Net spin moment per atom, volume per atom and band gap on the k-point mesh of crystals of space group Cmcm

Using VASP 6.6.1, the net spin moment per atom, volume per atom and band gap on the k-point mesh of the 11 crystals of space group Cmcm collected in this table were computed with PBE+U. Zero stands for any gap under 0.1 eV.

```
crystal	net moment per atom (μB)	volume per atom (Å³)	gap on the k-point mesh (eV)
CsZrCoF7	0.300	15.67	3.19
MnMoO3F2	0.000	13.83	2.66
VCdF5	0.286	15.19	2.19
Cs2VF6	0.111	19.63	2.10
CsGdHgSe3	1.167	33.39	1.33
VWO3F2	0.429	13.82	1.31
CsLiMnO3	0.000	16.75	1.18
La3FePbO8	0.385	15.73	0.54
Na2Li2MnO4	0.333	12.60	0.51
MnAg6O5	0.000	14.50	0.00
Eu3ReC7	1.924	15.27	0.00
```

Within this set, the band gap on the k-point mesh does not follow the net spin moment per atom in any obvious way. A mean net spin moment per atom of 0.083 μB is found for the 4 entries that contain manganese, while the remaining entries give 0.657 μB.